Crystals that contain cobalt: calculated net spin moment per atom, volume per atom and formation energy

Using VASP with r2SCAN, the net spin moment per atom, volume per atom and formation energy were calculated for 6 crystals that contain cobalt, and the table below presents them side by side.

| crystal | structure | net moment per atom (μB) | volume per atom (Å³) | formation energy (eV/atom) |
|---|---|---|---|---|
| Na3TiCo2O6 | C2/m | 0.583 | 10.3 | -2.05 |
| Co2NiO4 | spinel | 0.286 | 9.2 | -1.27 |
| Fe2CoSi | F-43m | 1.305 | 10.8 | -0.33 |
| MnCoPt6 | P4/mmm | 1.021 | 14.8 | -0.33 |
| Fe2CoGe | F-43m | 1.476 | 11.5 | -0.12 |
| Fe2CoSn | F-43m | 1.589 | 13.3 | 0.05 |

On the whole, the net spin moment per atom and the formation energy rise together: where the net spin moment per atom is larger, the formation energy is mostly higher too, with some exceptions. Na3TiCo2O6 and Co2NiO4 run against this tendency. Na3TiCo2O6 has the larger net spin moment per atom (0.583 μB against 0.286 μB), while its formation energy of -2.05 eV/atom is lower than the -1.27 eV/atom of Co2NiO4. The net spin moment per atom ranges from 0.286 μB for Co2NiO4 up to 1.589 μB for Fe2CoSn, so these two crystals mark the smallest and the largest net spin moment per atom in the table. The 3 crystals that contain iron have a mean net spin moment per atom of 1.457 μB, compared with 0.630 μB for the remaining ones. A clear group trend appears in Fe2CoSi 1.305 μB, Fe2CoGe 1.476 μB, Fe2CoSn 1.589 μB: as one element is exchanged for its heavier neighbour in the same group, the net spin moment per atom grows at every step.